### Effective electron mass, lattice parameter c and mean nearest-neighbour distance of crystals with the wurtzite structure

What follows is a table of 9 crystals with the wurtzite structure. The effective electron mass, lattice parameter c and mean nearest-neighbour distance given for each were calculated in SIESTA 5.4.2 with WC.

| crystal | electron mass (mₑ) | c (Å) | mean nearest-neighbour distance (Å) |
|---|---|---|---|
| ZnTe | 0.08 | 6.987 | 2.6261 |
| MgSe | 0.18 | 6.824 | 2.5887 |
| MgS | 0.24 | 6.440 | 2.4644 |
| AlP | 0.32 | 6.375 | 2.3782 |
| ZnS | 0.17 | 6.250 | 2.3352 |
| BAs | 0.33 | 5.598 | 2.0743 |
| ZnO | 0.15 | 5.217 | 1.9752 |
| BP | 0.34 | 5.314 | 1.9679 |
| BN | 0.41 | 4.218 | 1.5661 |

On the whole, the effective electron mass is smaller where the mean nearest-neighbour distance is larger. This is a tendency, not a strict law. Exceptions exist, and MgS and ZnO provide one. Although MgS has the larger mean nearest-neighbour distance of the two, 2.4644 Å against 1.9752 Å, its effective electron mass of 0.24 mₑ is larger than that of ZnO, 0.15 mₑ. The effective electron mass spans a range from 0.08 mₑ for ZnTe up to 0.41 mₑ for BN. Compare ZnO and BP, whose mean nearest-neighbour distance values, 1.9752 Å and 1.9679 Å, nearly coincide. The effective electron mass is 0.15 mₑ for ZnO and 0.34 mₑ for BP, a clear difference.